Calculated values of ionisation energy, electron affinity and band gap are given below for 11 films with (11-20) faces. All were obtained with HSE03 using VASP. All crystal structures had first been relaxed with PBE before the values were calculated.

\begin{tabular}{lrrrrr}
\hline
crystal & crystal structure & film & ionisation energy (eV) & electron affinity (eV) & band gap (eV) \\
\hline
LiCuHBr(11-20) & R3m & 7.5 Å & 6.021 & 2.4 & 3.659 \\
AlGa2SbP2(11-20) & P3m1 & 4.1 Å & 5.751 & 3.5 & 2.268 \\
CdZnS2(11-20) & R3m & 8.0 Å & 6.590 & 3.8 & 2.800 \\
BeSe(11-20) & wurtzite & 14.6 Å & 6.422 & 2.6 & 3.797 \\
AlInSbAs(11-20) & R3m & 4.4 Å & 5.476 & 3.5 & 1.969 \\
SnPb2TeS2(11-20) & P3m1 & 4.3 Å & 4.943 & 3.2 & 1.756 \\
AlN(11-20) & wurtzite & 4.7 Å & 5.993 & 3.0 & 2.951 \\
Na2BrCl(11-20) & R-3m & 10.4 Å & 6.757 & 2.0 & 4.755 \\
GaInAs2(11-20) & P3m1 & 4.2 Å & 5.741 & 3.5 & 2.244 \\
TlBiSe2(11-20) & R-3m & 8.6 Å & 5.035 & 3.4 & 1.616 \\
B2SbP(11-20) & P3m1 & 6.9 Å & 5.083 & 4.1 & 1.003 \\
\hline
\end{tabular}

Crystals with a higher ionisation energy tend to have a larger band gap as well. This tendency is not followed by CdZnS2(11-20) and LiCuHBr(11-20). Although CdZnS2(11-20) has the higher ionisation energy (6.590 eV against 6.021 eV), its band gap is smaller (2.800 eV against 3.659 eV).